Gap between filled and empty levels, maximum shift of a host atom and defect formation energy in a set of hydrogen interstitials

This table covers gap between filled and empty levels, maximum shift of a host atom and defect formation energy for 7 hydrogen interstitials. The numbers come from calculations. They were run in VASP with r2SCAN.

| crystal | crystal structure | defect | gap between filled and empty levels (eV) | max. shift of a host atom (Å) | defect formation energy (eV) |
|---|---|---|---|---|---|
| Si2Ge | Imm2 | H interstitial, cell of 31 atoms | 0.000 | 0.5 | 1.70 |
| NbAlPb2O6 | Pmm2 | H interstitial, cell of 31 atoms | 0.000 | 0.2 | 1.33 |
| Si3SnO8 | Cmmm | H interstitial, cell of 25 atoms | 0.000 | 0.2 | 3.68 |
| Si3GeSn2N8 | Pm | H interstitial, cell of 29 atoms | 0.282 | 0.5 | 0.50 |
| Mg2SeS | R3m | H interstitial, cell of 33 atoms | 1.450 | 0.0 | 2.11 |
| AlF3 | R-3c | H interstitial, cell of 33 atoms | 4.494 | 0.1 | 2.79 |
| ScF3 | ReO3 type | H interstitial, cell of 33 atoms | 4.857 | 0.0 | 2.27 |

3 of the crystals contain silicon. Their mean gap between filled and empty levels is 0.094 eV. For the others it is 2.700 eV. There is an inverse trend here. Where the maximum shift of a host atom is larger, the gap between filled and empty levels is mostly smaller. The H interstitial in Si3GeSn2N8 and the H interstitial in NbAlPb2O6 break this trend. The H interstitial in Si3GeSn2N8 has the larger maximum shift of a host atom of the two, 0.5 Å against 0.2 Å. Yet its gap between filled and empty levels is larger: 0.282 eV against 0.000 eV. Each defect is neutral. The energies assume that atoms go to or come from the pure elements.